## Calculated density of states near the Fermi level and work function of films with (11-20) faces

For each of 14 films with (11-20) faces, the table gives the density of states near the Fermi level and work function, computed with r2SCAN using the GPAW code. The structures used here come from an earlier relaxation with PBEsol, a different method from the one used for the values.

```
crystal              crystal structure                     film  DOS within 0.2 eV of the Fermi level (states/eV per atom)  work function (eV)
Zr3Hf(11-20)                     P-6m2                    6.4 Å                                                       1.33                3.24
Sr5Si5Ge3Pb2(11-20)                  –  11 Å, Pb at the surface                                                       0.40                3.29
Li2Pt(11-20)                    P6/mmm                   12.5 Å                                                       0.24                3.52
YSi2(11-20)                     P6/mmm                   10.2 Å                                                       0.35                3.84
NbVC2(11-20)                     P-6m2                    4.5 Å                                                       0.68                3.93
AuSnBi(11-20)                     P3m1                   10.5 Å                                                       0.40                4.22
MoC(11-20)                     WC type                    5.8 Å                                                       0.52                4.27
AlCu(11-20)                       R-3m                    9.6 Å                                                       0.35                4.38
GaInTe2(11-20)                    R-3m                    6.4 Å                                                       0.27                4.47
In2NiCu2Au(11-20)                 P3m1                    6.6 Å                                                       0.38                4.56
LiGaSnAs2(11-20)                     –   8 Å, Ga at the surface                                                       0.23                4.60
Si3C(11-20)                       P3m1                   11.8 Å                                                       0.15                4.67
TlAuP2(11-20)                      R3m                    6.1 Å                                                       0.33                4.75
Si2GeC(11-20)                      R3m                    8.8 Å                                                       0.21                4.82
```

Of all the crystals here, Si2GeC(11-20) has the largest work function, at 4.82 eV, and Zr3Hf(11-20) the smallest work function, at 3.24 eV. As a loose trend, the density of states near the Fermi level is lower in those crystals whose work function is larger. One pair that breaks the pattern is In2NiCu2Au(11-20) and Li2Pt(11-20). Although In2NiCu2Au(11-20) has a larger work function (4.56 eV, compared with 3.52 eV for Li2Pt(11-20)), its density of states near the Fermi level is higher (0.38 states/eV per atom, compared with 0.24 states/eV per atom).